The table lists 7 films with (10-10) faces that contain rhodium together with their surface energy, mean nearest-neighbour distance and work function, as calculated with r2SCAN in the unnamed code.

| crystal | crystal structure | film | surface energy (J/m²) | mean nearest-neighbour distance (Å) | work function (eV) |
|---|---|---|---|---|---|
| ThAlRh(10-10) | P-62m | 18.4 Å | 1.5 | 2.7516 | 2.84 |
| ThGaRh(10-10) | P-62m | 18.4 Å | 1.5 | 2.7499 | 2.85 |
| ThRh2(10-10) | P6_3/mmc | 8.1 Å | 1.6 | 2.6479 | 3.33 |
| Li2Ga4PtRh(10-10) | R-3m | 5.0 Å | 1.0 | 2.5417 | 3.82 |
| RhPb(10-10) | P6/mmm | 6.5 Å | 1.2 | 2.7280 | 4.04 |
| RhTe2(10-10) | CdI2 type | 10.2 Å | 0.7 | 2.5890 | 4.89 |
| PtRh(10-10) | R-3m | 5.5 Å | 2.2 | 2.6195 | 5.18 |

On the whole, the work function goes down as the mean nearest-neighbour distance goes up, although some crystals may not fit the trend. Compare PtRh(10-10) with Li2Ga4PtRh(10-10). The mean nearest-neighbour distance is larger for PtRh(10-10) (2.6195 Å against 2.5417 Å), but the work function of PtRh(10-10) is larger (5.18 eV against 3.82 eV). Splitting the table, we find a mean work function of 3.01 eV for the 3 crystals that contain thorium and 4.48 eV for the others.